The minimum optical phonon frequency and elastic constant C12 shown here for 11 crystals that contain phosphorus were obtained by calculation, with LDA as the method and the unnamed code as the program.

| crystal | structure | min. optical phonon at Γ (cm⁻¹) | C12 (GPa) |
|---|---|---|---|
| B2PN | P-6m2 | -211.5 | 243.5 |
| ScPO4 | I-4 | 31.6 | 78.5 |
| In4Sb3P | P-43m | 41.2 | 40.7 |
| BiPS4 | I-4 | 41.6 | 43.9 |
| In4SbP3 | P-43m | 53.1 | 49.9 |
| Al3AsP2 | P3m1 | 76.1 | 55.2 |
| InPS4 | I-4 | 84.3 | 10.1 |
| ZrPI | P3m1 | 98.9 | 22.2 |
| ZrPCl | P3m1 | 144.2 | 23.4 |
| Al3BP4 | P-43m | 151.0 | 75.6 |
| Al4PN3 | P-43m | 241.8 | 126.9 |

No crystal in the table exceeds Al4PN3 in minimum optical phonon frequency, which reaches 241.8 cm⁻¹ there, and none falls below B2PN, at -211.5 cm⁻¹. We see no systematic link between the elastic constant C12 and the minimum optical phonon frequency among these crystals. Averaged over the 3 crystals that contain aluminium, the minimum optical phonon frequency comes to 156.3 cm⁻¹. For the remaining crystals the mean is 35.4 cm⁻¹.

Any negative frequency listed below represents an imaginary one. So wherever such a value appears, the structure is not stable in the form considered.